Calculated lattice parameter a and maximum zone-centre phonon frequency without LO shift of crystals of space group P-4m2 that contain antimony

Calculated values of lattice parameter a and maximum zone-centre phonon frequency without LO shift are given for 8 crystals of space group P-4m2 that contain antimony. All calculations were carried out in the unnamed code at the r2SCAN level.

```
crystal	a (Å)	max. phonon at Γ, no LO shift (cm⁻¹)
GaInSb2	4.480	199.72
ZrTiCo2Sb2	4.218	265.47
GaBSb2	3.995	529.42
ZnSnSb2	4.486	198.39
InAuSb2	4.548	163.49
GaIn3Sb2As2	4.401	232.28
GaAlSb2	4.355	328.45
AlSbAs2	4.145	315.40
```

The smallest lattice parameter a was calculated for GaBSb2, 3.995 Å, whereas InAuSb2 reaches the largest lattice parameter a in the set, 4.548 Å. The maximum zone-centre phonon frequencies without LO shift roughly run against the lattice parameters a, with the lower maximum zone-centre phonon frequencies without LO shift found mostly among the crystals of larger lattice parameter a. This does not hold for GaAlSb2 compared with ZrTiCo2Sb2. With a larger lattice parameter a, 4.355 Å versus 4.218 Å, GaAlSb2 nonetheless has a higher maximum zone-centre phonon frequency without LO shift, 328.45 cm⁻¹ versus 265.47 cm⁻¹.